## Table of crystals that contain germanium with minimum direct gap, effective hole mass and effective electron mass

We calculated the minimum direct gap, effective hole mass and effective electron mass of 16 crystals that contain germanium. The method was mBJ. The calculations ran in VASP. These calculations start from structures relaxed with r2SCAN. Unlike the other values, the mean atomic mass is fixed by the formula.

```json
[
  {"crystal": "Li8GeSnO8", "structure": "Amm2", "minimum direct gap (eV)": 5.2, "hole mass (mₑ)": 1.92, "mean atomic mass (u)": 20.83, "electron mass (mₑ)": 0.8},
  {"crystal": "ZrSi2GeO8", "structure": "P-1", "minimum direct gap (eV)": 4.2, "hole mass (mₑ)": 1.90, "mean atomic mass (u)": 29.00, "electron mass (mₑ)": 0.8},
  {"crystal": "Mg3CdSi2Ge2N8", "structure": "P1", "minimum direct gap (eV)": 3.9, "hole mass (mₑ)": 1.35, "mean atomic mass (u)": 31.18, "electron mass (mₑ)": 0.3},
  {"crystal": "Si2GeSnO8", "structure": "P-1", "minimum direct gap (eV)": 4.2, "hole mass (mₑ)": 1.65, "mean atomic mass (u)": 31.29, "electron mass (mₑ)": 0.4},
  {"crystal": "Mg2GeSnO6", "structure": "R3", "minimum direct gap (eV)": 5.2, "hole mass (mₑ)": 2.22, "mean atomic mass (u)": 33.59, "electron mass (mₑ)": 0.4},
  {"crystal": "SiGe2SnO8", "structure": "Cmmm", "minimum direct gap (eV)": 3.6, "hole mass (mₑ)": 1.76, "mean atomic mass (u)": 35.00, "electron mass (mₑ)": 0.3},
  {"crystal": "Ge3SnO8", "structure": "C2/m", "minimum direct gap (eV)": 3.2, "hole mass (mₑ)": 1.70, "mean atomic mass (u)": 38.72, "electron mass (mₑ)": 0.3},
  {"crystal": "ZnGeN2", "structure": "Pna2_1", "minimum direct gap (eV)": 3.0, "hole mass (mₑ)": 0.64, "mean atomic mass (u)": 41.51, "electron mass (mₑ)": 0.2},
  {"crystal": "GeSnO4", "structure": "Cmmm", "minimum direct gap (eV)": 3.0, "hole mass (mₑ)": 1.65, "mean atomic mass (u)": 42.56, "electron mass (mₑ)": 0.3},
  {"crystal": "Si5Ge2PbC4", "structure": "R3", "minimum direct gap (eV)": 0.7, "hole mass (mₑ)": 0.44, "mean atomic mass (u)": 45.08, "electron mass (mₑ)": 0.6},
  {"crystal": "MgHfCdGeO6", "structure": "R3", "minimum direct gap (eV)": 5.1, "hole mass (mₑ)": 2.06, "mean atomic mass (u)": 48.38, "electron mass (mₑ)": 0.4},
  {"crystal": "MgCdGePbO6", "structure": "R3", "minimum direct gap (eV)": 1.7, "hole mass (mₑ)": 2.01, "mean atomic mass (u)": 51.25, "electron mass (mₑ)": 0.3},
  {"crystal": "Si5Ge3Sn2", "structure": "Cm", "minimum direct gap (eV)": 0.8, "hole mass (mₑ)": 0.19, "mean atomic mass (u)": 59.57, "electron mass (mₑ)": 0.3},
  {"crystal": "ZnGeAs2", "structure": "I-42d", "minimum direct gap (eV)": 1.1, "hole mass (mₑ)": 0.16, "mean atomic mass (u)": 71.96, "electron mass (mₑ)": 0.1},
  {"crystal": "ZrPtGe", "structure": "half-Heusler", "minimum direct gap (eV)": 2.0, "hole mass (mₑ)": 0.40, "mean atomic mass (u)": 119.64, "electron mass (mₑ)": 1.2},
  {"crystal": "TaIrGe", "structure": "half-Heusler", "minimum direct gap (eV)": 1.8, "hole mass (mₑ)": 0.67, "mean atomic mass (u)": 148.60, "electron mass (mₑ)": 0.3}
]
```

The mean minimum direct gap is 3.9 eV for the 9 crystals that contain oxygen. It is 1.9 eV for the others. Compare the mean atomic mass with the minimum direct gap. Where the mean atomic mass is higher, the minimum direct gap tends to be smaller. The tendency does not hold for ZrPtGe and Si5Ge2PbC4. The mean atomic mass of ZrPtGe is 119.64 u, that of Si5Ge2PbC4 is 45.08 u. The minimum direct gap of ZrPtGe is 2.0 eV, that of Si5Ge2PbC4 is 0.7 eV, so it is larger for ZrPtGe.

These calculations do not settle whether each crystal can be made. Several may exist only on paper.